## Crystals that contain gold: formation energy, density and volume per atom

Listed here are 11 crystals that contain gold with their formation energy, density and volume per atom, all calculated at the PBE level using VASP 6.6.1.

| crystal | structure | formation energy (eV/atom) | density (g/cm³) | volume per atom (Å³) |
|---|---|---|---|---|
| CuAgAu | I4mm | -0.01 | 12.8 | 15.94 |
| Au2Pd | Cmcm | -0.09 | 16.3 | 16.99 |
| AuRhGe2 | Pmn2_1 | -0.23 | 10.8 | 17.10 |
| AgAuPd6Sn4 | P-3m1 | -0.40 | 11.0 | 17.83 |
| Na12CuAgAu2O8 | Amm2 | -1.10 | 3.7 | 18.34 |
| Mg2ZnAu3 | R-3m | -0.38 | 10.5 | 18.60 |
| InCoAu2Sb | P3m1 | 0.16 | 10.7 | 21.50 |
| AuBiSeS | R3m | -0.08 | 9.2 | 23.39 |
| AlAuTe2 | R-3m | -0.16 | 8.1 | 24.58 |
| GaAuTe2 | R-3m | -0.12 | 8.7 | 24.97 |
| K2YAuCl6 | Fm-3m | -1.67 | 3.1 | 30.68 |

The largest volume per atom belongs to K2YAuCl6 (30.68 Å³), the smallest volume per atom to CuAgAu (15.94 Å³). In most cases a crystal with a larger volume per atom has a lower density. Compare AuBiSeS and Na12CuAgAu2O8: 23.39 Å³ against 18.34 Å³ for the volume per atom, but 9.2 g/cm³ against 3.7 g/cm³ for the density, so the density of AuBiSeS is higher despite its larger volume per atom. The higher density of AuBiSeS comes from its heavier atoms, 129 u on average against 40 u for Na12CuAgAu2O8, which outweighs its larger volume per atom. Na12CuAgAu2O8 and Mg2ZnAu3 have nearly the same volume per atom (18.34 Å³ and 18.60 Å³) but clearly different densities (3.7 g/cm³ and 10.5 g/cm³).